# Results for crystals of two elements: effective electron mass and minimum direct gap

The table lists the effective electron mass and minimum direct gap of 9 crystals of two elements, calculated with r2SCAN+D3(BJ) in VASP.

| crystal | structure | electron mass (mₑ) | minimum direct gap (eV) |
|---|---|---|---|
| GaSe | P6_3mc | 0.1 | 1.432 |
| SCl | Aea2 | 2.7 | 2.904 |
| FeO4 | C2/c | 1.9 | 0.854 |
| MgCl2 | Pmma | 0.4 | 5.212 |
| HgO | P3_221 | 2.2 | 1.553 |
| C5F4 | P2_1/c | 6.9 | 3.244 |
| SrS | rock salt | 0.4 | 3.354 |
| PbF4 | C2/c | 0.5 | 2.103 |
| NbBr5 | I4/m | 1.0 | 1.361 |

Knowing the minimum direct gap of a crystal in this table says little about its effective electron mass. The largest effective electron mass in the table belongs to C5F4 (6.9 mₑ), the smallest to GaSe (0.1 mₑ).